The values in the table are computed ones: the density and minimum direct gap of 9 crystals that contain phosphorus, from HSE06 runs in VASP.

| crystal | structure | density (g/cm³) | minimum direct gap (eV) |
|---|---|---|---|
| Li6PBrO5 | F-43m | 2.7 | 7.10 |
| Mg3PN | Pm-3m | 2.7 | 2.50 |
| Al3GaP4 | Amm2 | 2.8 | 2.31 |
| Al3InP4 | Pmm2 | 3.1 | 2.22 |
| Al2AsP | Pmn2_1 | 3.1 | 2.35 |
| Al4InSb4P | I-4 | 4.4 | 2.06 |
| SrZn2P2 | P-3m1 | 4.5 | 1.77 |
| GaBAsP | R3m | 4.6 | 2.03 |
| Ag3P | ReO3 type | 5.3 | 2.00 |

If you compare two crystals from the table, the one with the higher density usually has the smaller minimum direct gap. Compare Al2AsP with Al3GaP4. Although Al2AsP has a higher density (3.1 g/cm³ versus 2.8 g/cm³), its minimum direct gap is larger (2.35 eV versus 2.31 eV). Li6PBrO5 has the largest minimum direct gap in the table, at 7.10 eV, and SrZn2P2 has the smallest minimum direct gap, at 1.77 eV.